### A table of volume per atom and density for crystals of three elements

For 15 crystals of three elements we list here the volume per atom and density, which were obtained from calculations with PBE, carried out in Quantum ESPRESSO. The mean atomic mass is listed alongside the calculated values, although it follows simply from the composition given by the formula.

| crystal | mean atomic mass (u) | volume per atom (Å³) | density (g/cm³) |
|---|---|---|---|
| CoCO3 (R-3c) | 23.79 | 9.519 | 4.1 |
| MgSiP2 (I-42d) | 28.58 | 21.179 | 2.2 |
| Si14GeC (P-42m) | 29.86 | 19.073 | 2.6 |
| Ti2SnO6 (C222) | 34.49 | 21.352 | 2.7 |
| CrMoN2 (P-3m1) | 43.99 | 9.123 | 8.0 |
| ReMoO6 (P4/mmm) | 47.27 | 13.631 | 5.8 |
| K2AgP (Cmcm) | 54.26 | 29.018 | 3.1 |
| Ni2SiGe (Pmm2) | 54.53 | 12.539 | 7.2 |
| Cd2SnO4 (Imma) | 58.22 | 14.541 | 6.6 |
| HfAlNi6 (P4/mmm) | 69.70 | 12.145 | 9.5 |
| WSnC2 (P3m1) | 81.64 | 14.839 | 9.1 |
| Cs3Tl2Cl5 (P4/mmm) | 98.47 | 33.980 | 4.8 |
| SrCd2Sb2 (P-3m1) | 111.19 | 31.381 | 5.9 |
| InAg2Au (P3m1) | 131.88 | 19.389 | 11.3 |
| Ta2NbW3 (Amm2) | 167.72 | 16.997 | 16.4 |

The highest density in the table belongs to Ta2NbW3 and the lowest to MgSiP2, the two values being 16.4 g/cm³ and 2.2 g/cm³. The density broadly follows the mean atomic mass, so that crystals whose mean atomic mass is higher tend to have a density that is higher too. Compare Cs3Tl2Cl5 and CrMoN2. Although the mean atomic mass of Cs3Tl2Cl5 is higher (98.47 u against 43.99 u), its density (4.8 g/cm³) is lower than the 8.0 g/cm³ of CrMoN2. The lower density of Cs3Tl2Cl5 may seem surprising, given that its atoms are heavier than those of CrMoN2. The explanation lies wholly in the volume per atom, which is 33.980 Å³ for Cs3Tl2Cl5 and only 9.123 Å³ for CrMoN2, and density is the mean atomic mass divided by this volume.